### Computed defect formation energy and gap between filled and empty levels of point defects in crystals that contain selenium

The table lists the defect formation energy and gap between filled and empty levels of 13 point defects in crystals that contain selenium, calculated with LDA in SIESTA.

```
crystal	crystal structure	defect	defect formation energy (eV)	gap between filled and empty levels (eV)
Hg2SeS	P3m1	O interstitial, −0.75% biaxial strain in the (0001) plane, cell of 37 atoms	-0.3	0.00
MoSe2	P6_3/mmc	Mo vacancy, cell of 23 atoms	5.1	0.00
TiSnSeS3	P3m1	S-on-Sn antisite, cell of 24 atoms	1.9	0.00
Mo2TeSeS2	P3m1	S vacancy (site 2 of 2), cell of 23 atoms	4.0	0.00
HfSe2	CdI2 type	Se vacancy, +1.5% biaxial strain in the (0001) plane, cell of 26 atoms	1.6	0.00
ZnBeSe2	P3m1	Be vacancy, cell of 35 atoms	2.9	0.00
In4Se3S	P3m1	Se vacancy (site 1 of 3), cell of 31 atoms	2.2	0.40
WMoSe4	P-6m2	Mo-on-W antisite, cell of 24 atoms	-0.5	0.75
Cd2SeS	Pmn2_1	Se-on-S antisite, cell of 32 atoms	0.3	0.87
Zn4SeS3	P3m1	S vacancy (site 2 of 3), cell of 31 atoms	4.6	1.18
Pt3Se5S	–	Pt-on-Se antisite (site 3 of 5), sheet, cell of 27 atoms	2.3	1.24
ZnCd3Se4	P-43m	Se vacancy, cell of 31 atoms	2.7	1.41
ZnSe	wurtzite	Se vacancy, +2% biaxial strain in the (0001) plane, cell of 35 atoms	4.3	1.55
```

The extremes of the defect formation energy were 5.1 eV for the Mo vacancy in MoSe2 and -0.5 eV for the Mo-on-W antisite in WMoSe4. We found no systematic connection between the defect formation energy and the gap between filled and empty levels here. A mean defect formation energy of 3.6 eV was found for the 4 crystals that contain zinc, and one of 1.8 eV for the rest. Only neutral defects were considered, with energies referenced to atoms exchanged with the pure elements.